## Surface energy and mean nearest-neighbour distance of films with (001) faces

Calculated values only: surface energy and mean nearest-neighbour distance of 12 films with (001) faces, obtained with CP2K at the PBE level.

```
crystal,crystal structure,film,surface energy (J/m²),mean nearest-neighbour distance (Å)
ReMo2(001),Fmmm,13.2 Å,3.0,2.671
Pt(001),fcc,21.8 Å,1.9,2.795
TaNO(001),P2_1/c,7.7 Å,1.6,1.935
LuTaO4(001),P2/c,7.9 Å,1.4,1.935
ScTaO4(001),P2/c,7.7 Å,1.4,1.923
TiN(001),rock salt,8.3 Å,1.3,2.046
V2WGe6(001),C222,13.3 Å,1.3,2.548
CoPdAs(001),Pnma,10.4 Å,1.3,2.399
SrSnO3(001),Pnma,8.7 Å,1.1,2.156
ZnO(001),rock salt,6.4 Å,0.6,2.155
LaSb(001),rock salt,9.7 Å,0.5,3.228
PdSe2(001),Pa-3,12.5 Å,0.3,2.498
```

For these entries, surface energy and mean nearest-neighbour distance appear unrelated. Of all entries, ReMo2(001) has the highest surface energy (3.0 J/m²) and PdSe2(001) the lowest (0.3 J/m²).